**Calculated distance to the site's neighbours and change in volume per atom for point defects in crystals that contain carbon**

The table lists the distance to the site's neighbours and change in volume per atom of 18 point defects in crystals that contain carbon, calculated with MACE-MPA-0 in MACE 0.3.16.

```
crystal	crystal structure	defect	mean distance to neighbours (Å)	change in volume (%)
Si4Ge3C	R3m	Ga-doped, +3% biaxial strain in the (111) plane, cell of 32 atoms	2.103	0.7
ZrNbCN	R3m	14.3% S	2.478	3.2
Y3TlC	Pm-3m	Ga-doped, cell of 40 atoms	3.427	-0.5
GeC	wurtzite	P-doped, cell of 48 atoms	1.892	-0.5
Ti6AlGaC2	P4/mmm	4.17% Mg	2.101	0.6
Hf6CN5	P-3m1	O-doped, cell of 36 atoms	2.376	0.3
Ta3Nb3C2N4	Cm	25% Si	2.394	3.8
Si8Ge7C	Amm2	7.14% As	2.441	-0.3
Zr2Hf2C3N	R-3m	B-doped, cell of 32 atoms	2.360	0.8
CO2	Ima2	6.25% P	1.897	4.6
VWC2	Pmm2	12.5% B	2.174	0.8
TaSi3C4	P3m1	Sc-doped, cell of 32 atoms	2.196	1.1
TiMoC	P3m1	S-doped, cell of 27 atoms	2.278	2.4
SrSnCO	P3m1	Cl-doped, cell of 36 atoms	2.735	2.1
Na2PdC2	P-3m1	16.7% B, −1.2% biaxial strain in the (0001) plane	1.396	0.8
CaC2	C2/m	Si-doped, cell of 72 atoms	1.699	0.9
Hf2CrCN2	P3m1	25% Pb	2.991	13.1
GaMo2C	P6_3/mmc	Zn-doped, cell of 32 atoms	2.903	0.0
```

In these results, distance to the site's neighbours and change in volume per atom did not appear to be related in any clear way. The largest distance to the site's neighbours was found for Ga-doped Y3TlC, at 3.427 Å. The smallest distance to the site's neighbours belonged to Na2PdC2 with 16.7% B, at 1.396 Å.